# Ionisation energy and maximum atomic spin moment of single layers

The table below lists the ionisation energy and maximum atomic spin moment of 8 single layers, calculated with LDA in CP2K. All structures had been relaxed with PBE+D3(BJ) before these calculations were made.

```
crystal      ionisation energy (eV)  max. spin moment of an atom (μB)
CuSiO3                        7.188                             0.569
NiBr2                         6.055                             1.308
CrI3                          5.863                             3.363
NiI2                          5.251                             1.165
CrSiTe3                       5.175                             3.485
CrGeTe3                       5.144                             3.469
MnBi2Te4                      4.853                             4.586
MnBi2Te2Se2                   4.847                             4.603
```

The ionisation energy and the maximum atomic spin moment tend to run in opposite directions: where the ionisation energy is higher, the maximum atomic spin moment is usually smaller. Compare NiBr2 and NiI2: the ionisation energy is 6.055 eV for NiBr2 and 5.251 eV for NiI2, so NiBr2 has the higher ionisation energy. Its maximum atomic spin moment, however, is larger: 1.308 μB against 1.165 μB.